The table lists the transverse speed of sound and formation energy of 15 crystals that contain antimony. All values were calculated with PBEsol in the unnamed code.

```
crystal	transverse speed of sound (km/s)	formation energy (eV/atom)
Zr6ZnSb2 (P-62m)	2.955	-0.5832
Al7Sb3As4 (R3m)	2.917	-0.2647
Al4Ga2Sb3As2P (Pm)	2.832	-0.2221
Ca6Ag6SbAsP4 (P-6)	2.782	-0.7818
Al6Sb5P (Pmm2)	2.772	-0.1699
Sc4Pd3PtSb4 (P-43m)	2.595	-1.1013
Sc4PdPt3Sb4 (P-43m)	2.515	-1.1585
AlInBSb3 (Cm)	2.454	0.1763
AlGa2InSb4 (Amm2)	2.245	-0.0941
In6SbAs4P (Cm)	2.125	-0.1570
AlIn4Sb5 (R3m)	2.003	-0.0698
Ga3In5Sb8 (I-4m2)	1.977	-0.0654
AuSnSb (Pmn2_1)	1.590	-0.1433
AuSnSb (P2_13)	1.544	-0.1512
GaInSb2 (R-3m)	1.503	0.0221
```

Crystals with a higher formation energy tend to have a lower transverse speed of sound. The trend is not strict. Compare AlInBSb3 with AuSnSb (P2_13). The formation energy is 0.1763 eV/atom for AlInBSb3 and -0.1512 eV/atom for AuSnSb (P2_13). The transverse speed of sound, however, is 2.454 km/s for AlInBSb3 and 1.544 km/s for AuSnSb (P2_13), so that of AlInBSb3 is higher. The mean transverse speed of sound is 2.664 km/s for the 4 crystals that contain arsenic. It is 2.196 km/s for all other crystals listed. Of all crystals listed, Zr6ZnSb2 has the highest transverse speed of sound (2.955 km/s). GaInSb2 has the lowest transverse speed of sound (1.503 km/s).